## Table of formation energy, volume per atom and density for crystals that contain titanium

Listed below are the formation energy, volume per atom and density of 8 crystals that contain titanium. All values were calculated with PBE in Quantum ESPRESSO 7.5.

```
crystal,structure,formation energy (eV/atom),volume per atom (Å³),density (g/cm³)
TiZnPt2,Heusler,-0.74,15.3,13.688
TiSiO4,I-4,-2.90,20.8,1.859
TiGe3O8,Immm,-1.93,10.0,5.441
Zr2Ti3W3Si8,Pmm2,-0.32,15.8,7.242
TiFeCo2,Heusler,-0.23,12.4,7.432
HfTi4CN4,R3m,-1.56,10.2,7.146
TiCoAs,half-Heusler,-0.81,14.7,6.834
TiCr2Mo3N6,P-31m,-0.65,9.4,7.693
```

As a tendency, a higher density is found together with a higher formation energy. Compared with TiZnPt2, Zr2Ti3W3Si8 has the higher formation energy (−0.32 eV/atom against −0.74 eV/atom), yet its density is lower, at 7.242 g/cm³ against 13.688 g/cm³.